Computed band gap and lattice parameter c of selected crystals of space group C2 that contain sulfur

Below are the band gap and lattice parameter c of 7 crystals of space group C2 that contain sulfur. The values are results of PBE calculations carried out with SIESTA. The mean atomic mass depends only on the formula and is therefore not a calculated result.

| crystal | mean atomic mass (u) | band gap (eV) | c (Å) |
|---|---|---|---|
| In4SeS5 | 70 | 0.000 | 7.267 |
| Cu4SiCS6 | 41 | 0.785 | 7.500 |
| Li4SiCS6 | 22 | 1.182 | 7.199 |
| Na4SiCS6 | 27 | 1.403 | 7.940 |
| SiSn3S8 | 53 | 1.406 | 8.665 |
| Li4C2SO5 | 14 | 3.565 | 6.291 |
| LaTa2AlS8 | 65 | 0.899 | 6.023 |

The band gap ranges from 0.000 eV for In4SeS5 to 3.565 eV for Li4C2SO5. The mean atomic mass and the band gap tend to change in opposite directions: crystals with a higher mean atomic mass mostly have a smaller band gap. SiSn3S8 has a higher mean atomic mass than Li4SiCS6 (53 u against 22 u), but its band gap is larger (1.406 eV against 1.182 eV).